# Crystals that contain mercury: mean nearest-neighbour distance and formation energy

This page collects 9 crystals that contain mercury together with their mean nearest-neighbour distance and formation energy, which we calculated with SevenNet-l3i5 using SevenNet 0.13.0. While the other values are calculated, the mean atomic mass is read off from the composition given by the formula.

```json
[
  {"crystal": "KHgF3", "structure": "cubic perovskite", "mean nearest-neighbour distance (Å)": 2.4867, "formation energy (eV/atom)": -1.996, "mean atomic mass (u)": 59.34},
  {"crystal": "BaHgSeO", "structure": "Pm", "mean nearest-neighbour distance (Å)": 2.4975, "formation energy (eV/atom)": -1.276, "mean atomic mass (u)": 108.22},
  {"crystal": "ZnHgO2", "structure": "I4_1/amd", "mean nearest-neighbour distance (Å)": 2.1192, "formation energy (eV/atom)": -0.670, "mean atomic mass (u)": 74.49},
  {"crystal": "Zn3HgTeS3", "structure": "Cm", "mean nearest-neighbour distance (Å)": 2.4422, "formation energy (eV/atom)": -0.497, "mean atomic mass (u)": 77.56},
  {"crystal": "ZnHgPb6Se8", "structure": "P2/m", "mean nearest-neighbour distance (Å)": 2.7910, "formation energy (eV/atom)": -0.477, "mean atomic mass (u)": 133.81},
  {"crystal": "Zn4Hg2TeSe5", "structure": "P3m1", "mean nearest-neighbour distance (Å)": 2.5523, "formation energy (eV/atom)": -0.471, "mean atomic mass (u)": 98.76},
  {"crystal": "HgCdSe2", "structure": "R3m", "mean nearest-neighbour distance (Å)": 2.6991, "formation energy (eV/atom)": -0.417, "mean atomic mass (u)": 117.74},
  {"crystal": "Cu2HgSnSe4", "structure": "I-42m", "mean nearest-neighbour distance (Å)": 2.4995, "formation energy (eV/atom)": -0.281, "mean atomic mass (u)": 95.28},
  {"crystal": "HgTe", "structure": "P3_121", "mean nearest-neighbour distance (Å)": 2.7651, "formation energy (eV/atom)": -0.117, "mean atomic mass (u)": 164.09}
]
```

On the whole, the mean atomic mass follows the mean nearest-neighbour distance: where the mean nearest-neighbour distance is larger, the mean atomic mass tends to be higher too. The tendency does not hold for KHgF3 and ZnHgO2. Although the mean nearest-neighbour distance of KHgF3 is larger (2.4867 Å against 2.1192 Å), its mean atomic mass is lower than that of ZnHgO2 (59.34 u against 74.49 u).